### Table of formation energy and mean nearest-neighbour distance for crystals of space group P2/m

The calculations used LDA as implemented in VASP. They were carried out for 9 crystals of space group P2/m. The table gives the resulting formation energy and mean nearest-neighbour distance. Mean atomic masses come from the formulas alone. No calculation was needed for them.

```
crystal,mean atomic mass (u),formation energy (eV/atom),mean nearest-neighbour distance (Å)
ScSbTe3,110,-0.65,2.89
WMo7,107,0.00,2.70
ZrSnSe4,88,-0.79,2.67
HfSnSe4,102,-0.78,2.66
GeSn3,107,0.04,2.65
TiSnSe4,80,-0.68,2.57
TiNbN2,42,-1.82,2.11
Mg4CdNiO6,30,-2.37,2.08
TiIr3O8,63,-1.73,1.95
```

ScSbTe3 has the largest mean nearest-neighbour distance of the table, 2.89 Å. TiIr3O8 has the smallest, 1.95 Å. Crystals with a higher mean atomic mass mostly have a larger mean nearest-neighbour distance as well. Compare GeSn3 with ZrSnSe4. GeSn3 has the higher mean atomic mass of the two, 107 u against 88 u. Its mean nearest-neighbour distance is still smaller, 2.65 Å against 2.67 Å. This pair is an exception. The series TiSnSe4 2.57 Å, ZrSnSe4 2.67 Å, HfSnSe4 2.66 Å follows one group of the periodic table downward. The mean nearest-neighbour distance shows no steady trend along it.